For 14 crystals of three elements, the table reports the formation energies. These are calculated values: CP2K was used with PBE throughout. The column with the mean atomic mass is derived from the formula of each crystal rather than calculated.

| crystal | structure | formation energy (eV/atom) | mean atomic mass (u) |
|---|---|---|---|
| Ta5NbN6 | Imm2 | −1.31 | 90.1 |
| ZrTi2N3 | Immm | −1.71 | 38.2 |
| ZrSiO4 | P-42_1m | −2.85 | 30.6 |
| Ta2Nb3N5 | Amm2 | −1.26 | 71.1 |
| TiGeO4 | P-42_1m | −2.22 | 30.7 |
| Hf2AlNi2 | P4/mbm | −0.65 | 100.3 |
| PdPtW6 | P4/mmm | 0.10 | 175.6 |
| ZrGeO3 | P4mm | −2.25 | 42.4 |
| HfTa3O8 | P4/mmm | −2.63 | 70.8 |
| W5Si9Ge | Fmm2 | −0.27 | 83.0 |
| Zr4GeC3 | P-43m | −0.13 | 59.2 |
| Cs5NaSe3 | P-62m | −0.94 | 102.7 |
| Ti2SiGe3 | C222_1 | −0.42 | 57.0 |
| W3Si2Ge4 | Fmm2 | −0.01 | 99.8 |

Looking at the mean atomic mass and the formation energy side by side, the two tend to rise together. Compare Ta5NbN6 with Zr4GeC3. Although Ta5NbN6 has the higher mean atomic mass (90.1 u, against 59.2 u for Zr4GeC3), its formation energy of −1.31 eV/atom is lower than the −0.13 eV/atom of Zr4GeC3. The mean atomic mass hardly separates Ta2Nb3N5 (71.1 u) from HfTa3O8 (70.8 u), whereas the formation energy does: −1.26 eV/atom for Ta2Nb3N5 and −2.63 eV/atom for HfTa3O8. For the 4 crystals in the table that contain oxygen, the formation energy averages −2.49 eV/atom, while the remaining crystals average −0.66 eV/atom.